## A table of density of states near the Fermi level and substitution energy for point defects in crystals that contain germanium

We calculated the density of states near the Fermi level and substitution energy for 8 point defects in crystals that contain germanium, using LDA in GPAW 26.7.0, and collected the results in the table that follows.

```json
[
  {"crystal": "Si4Ge3C", "crystal structure": "Cm", "defect": "B-doped, cell of 32 atoms", "DOS within 0.4 eV of the Fermi level (states/eV per atom)": 0.11, "substitution energy (eV)": -0.88},
  {"crystal": "Ge6SnPb", "crystal structure": "P3m1", "defect": "Ga-doped, cell of 32 atoms", "DOS within 0.4 eV of the Fermi level (states/eV per atom)": 0.12, "substitution energy (eV)": -0.25},
  {"crystal": "WMoSi3Ge", "crystal structure": "P4mm", "defect": "Re-doped, cell of 24 atoms", "DOS within 0.4 eV of the Fermi level (states/eV per atom)": 0.17, "substitution energy (eV)": 0.64},
  {"crystal": "Ge", "crystal structure": "Ia-3", "defect": "Ga-doped, cell of 32 atoms", "DOS within 0.4 eV of the Fermi level (states/eV per atom)": 0.18, "substitution energy (eV)": -0.07},
  {"crystal": "WSiGe", "crystal structure": "Cmmm", "defect": "Sb-doped, cell of 36 atoms", "DOS within 0.4 eV of the Fermi level (states/eV per atom)": 0.21, "substitution energy (eV)": 1.96},
  {"crystal": "Ti4AlGeC2", "crystal structure": "P-6m2", "defect": "In-doped, cell of 32 atoms", "DOS within 0.4 eV of the Fermi level (states/eV per atom)": 0.37, "substitution energy (eV)": 0.81},
  {"crystal": "BaGe", "crystal structure": "Cmcm", "defect": "Cs-doped, cell of 32 atoms", "DOS within 0.4 eV of the Fermi level (states/eV per atom)": 0.44, "substitution energy (eV)": 1.21},
  {"crystal": "Y2Ti2SiGe", "crystal structure": "P4mm", "defect": "Ga-doped, cell of 24 atoms", "DOS within 0.4 eV of the Fermi level (states/eV per atom)": 1.11, "substitution energy (eV)": 1.05}
]
```

The substitution energy and the density of states near the Fermi level go the same way on the whole, in that the higher the one, the higher the other, as a rule rather than without fail. Compare Sb-doped WSiGe with Ga-doped Y2Ti2SiGe. The substitution energy is higher for Sb-doped WSiGe (1.96 eV against 1.05 eV), but the density of states near the Fermi level of Sb-doped WSiGe is lower (0.21 states/eV per atom against 1.11 states/eV per atom).

The energies are for atoms exchanged with the pure elements, and the defects are neutral.